### The substitution energy and density of states near the Fermi level of point defects in crystals that contain ruthenium

For 12 point defects in crystals that contain ruthenium, the substitution energy and density of states near the Fermi level given below were calculated with r2SCAN using VASP 6.6.1.

| crystal | crystal structure | defect | substitution energy (eV) | DOS within 0.4 eV of the Fermi level (states/eV per atom) |
|---|---|---|---|---|
| TiAl5Ru6 | Cmmm | Cd-doped, cell of 36 atoms | 3.18 | 0.7 |
| Ba2ZrRuO6 | P4/mmm | Cs-doped, cell of 40 atoms | 3.94 | 0.2 |
| LaRuSi | P4/nmm | Sb-doped, cell of 24 atoms | 0.28 | 0.6 |
| BaRuO3 | P6_3/mmc | Se-doped, cell of 30 atoms | 4.29 | 0.7 |
| Ru | hcp | Be-doped, cell of 36 atoms | 0.56 | 0.8 |
| Sr2RuO4 | I4/mmm | Cl-doped, cell of 35 atoms | 1.32 | 0.5 |
| RuO2 | P4_2/mnm | Si-doped, cell of 24 atoms | 5.24 | 0.6 |
| Ru4AsP | P4mm | Ge-doped, cell of 24 atoms | 0.08 | 1.0 |
| Mg3Sc2Ru | P4/mmm | Ca-doped, cell of 54 atoms | 0.31 | 0.4 |
| LaRu4P12 | Im-3 | Ir-doped, cell of 34 atoms | -1.04 | 0.2 |
| PtRu2 | R32 | Cu-doped, cell of 24 atoms | 0.38 | 1.1 |
| RuO3 | P6_322 | P-doped, cell of 24 atoms | -2.94 | 0.5 |

Across the table, the substitution energy and the density of states near the Fermi level vary without a recognizable connection. The defects considered carry no charge, and the reference for their energies is exchange of atoms with the pure elements.